# Crystals of space group P3m1, calculated elastic constant C13, elastic constant C33 and Debye temperature

Below are the elastic constant C13, elastic constant C33 and Debye temperature of 12 crystals of space group P3m1, as calculated using PET-MAD-S 1.6 in UPET.

| crystal | C13 (GPa) | C33 (GPa) | elastic Debye temperature (K) |
|---|---|---|---|
| Sc2GaN3 | 126.63 | 111 | 444.1 |
| Hf2TiC2N | 125.20 | 436 | 587.2 |
| YScIn2N4 | 102.70 | 103 | 354.0 |
| Al3P2N | 56.17 | 242 | 594.7 |
| SiSnC | 50.44 | 244 | 457.2 |
| AlInSbN | 48.32 | 146 | 286.9 |
| Zn4SeS3 | 41.03 | 136 | 329.8 |
| Al3SbP2 | 36.64 | 142 | 395.5 |
| GaInBiP | 33.54 | 93 | 182.2 |
| Al4SbAs2P | 31.75 | 144 | 369.4 |
| GaIn5Sb6 | 23.48 | 89 | 198.1 |
| Ga2InBi3 | 19.87 | 78 | 178.6 |

The Debye temperature ranges from 178.6 K for Ga2InBi3 to 594.7 K for Al3P2N. On the whole, crystals with a higher Debye temperature also have a higher elastic constant C33.

Compare Sc2GaN3 with AlInSbN: Debye temperature 444.1 K against 286.9 K, elastic constant C33 111 GPa against 146 GPa. Here the higher Debye temperature comes with a lower elastic constant C33, contrary to the tendency. The 5 crystals that contain indium have a mean Debye temperature of 240.0 K, against 454.0 K for the remainder. The Debye temperature hardly differs between Hf2TiC2N and Al3P2N (587.2 K, 594.7 K), whereas the elastic constant C33 does (436 GPa, 242 GPa).